Calculated density of states near the Fermi level, outward shift of the neighbours, defect formation energy and maximum shift of a host atom for point defects in crystals that contain iridium

The table lists density of states near the Fermi level, outward shift of the neighbours, defect formation energy and maximum shift of a host atom for 8 point defects in crystals that contain iridium, all calculated with r2SCAN in the unnamed code.

```json
[
  {"crystal": "IrWO4", "crystal structure": "I4_1md", "defect": "Ir-on-W antisite, cell of 24 atoms", "DOS within 0.4 eV of the Fermi level (states/eV per atom)": 0.364, "mean outward shift of neighbours (Å)": 0.05, "defect formation energy (eV)": 2.55, "max. shift of a host atom (Å)": 0.086},
  {"crystal": "Hf4Ti3IrSi8", "crystal structure": "Pm", "defect": "Si vacancy (site 6 of 8), cell of 31 atoms", "DOS within 0.4 eV of the Fermi level (states/eV per atom)": 0.413, "mean outward shift of neighbours (Å)": 0.03, "defect formation energy (eV)": 1.36, "max. shift of a host atom (Å)": 0.286},
  {"crystal": "LaIr3Ge2", "crystal structure": "P6/mmm", "defect": "Ir vacancy, cell of 35 atoms", "DOS within 0.4 eV of the Fermi level (states/eV per atom)": 0.374, "mean outward shift of neighbours (Å)": 0.00, "defect formation energy (eV)": 1.51, "max. shift of a host atom (Å)": 0.141},
  {"crystal": "CuIr", "crystal structure": "R-3m", "defect": "Ir vacancy, cell of 31 atoms", "DOS within 0.4 eV of the Fermi level (states/eV per atom)": 0.947, "mean outward shift of neighbours (Å)": -0.03, "defect formation energy (eV)": 1.81, "max. shift of a host atom (Å)": 0.072},
  {"crystal": "Al6Cu5Ir", "crystal structure": "Pmmm", "defect": "Cu vacancy (next to 8 Al, 5 Cu and 1 Ir), cell of 23 atoms", "DOS within 0.4 eV of the Fermi level (states/eV per atom)": 0.231, "mean outward shift of neighbours (Å)": -0.04, "defect formation energy (eV)": 0.19, "max. shift of a host atom (Å)": 0.164},
  {"crystal": "Ni5Pt2IrSi8", "crystal structure": "Pm", "defect": "Pt vacancy (next to 1 Ir, 2 Ni, 1 Pt and 6 Si), cell of 31 atoms", "DOS within 0.4 eV of the Fermi level (states/eV per atom)": 0.262, "mean outward shift of neighbours (Å)": -0.07, "defect formation energy (eV)": 2.34, "max. shift of a host atom (Å)": 0.184},
  {"crystal": "ZrTaIr2Si2", "crystal structure": "Pmn2_1", "defect": "Ir vacancy (site 2 of 2), cell of 23 atoms", "DOS within 0.4 eV of the Fermi level (states/eV per atom)": 0.479, "mean outward shift of neighbours (Å)": -0.10, "defect formation energy (eV)": 3.10, "max. shift of a host atom (Å)": 0.154},
  {"crystal": "Ga3In5Ir4", "crystal structure": "P-43m", "defect": "Ga-on-In antisite (site 3 of 3), cell of 48 atoms", "DOS within 0.4 eV of the Fermi level (states/eV per atom)": 0.456, "mean outward shift of neighbours (Å)": -0.14, "defect formation energy (eV)": -0.58, "max. shift of a host atom (Å)": 0.143}
]
```

Range of defect formation energy: from −0.58 eV for the Ga-on-In antisite in Ga3In5Ir4 up to 3.10 eV for the Ir vacancy in ZrTaIr2Si2. Between the maximum shift of a host atom and the defect formation energy there is no clear connection in this set. The maximum shift of a host atom hardly differs between the Ir vacancy in LaIr3Ge2 (0.141 Å) and the Ga-on-In antisite in Ga3In5Ir4 (0.143 Å), yet the defect formation energy does: 1.51 eV against −0.58 eV.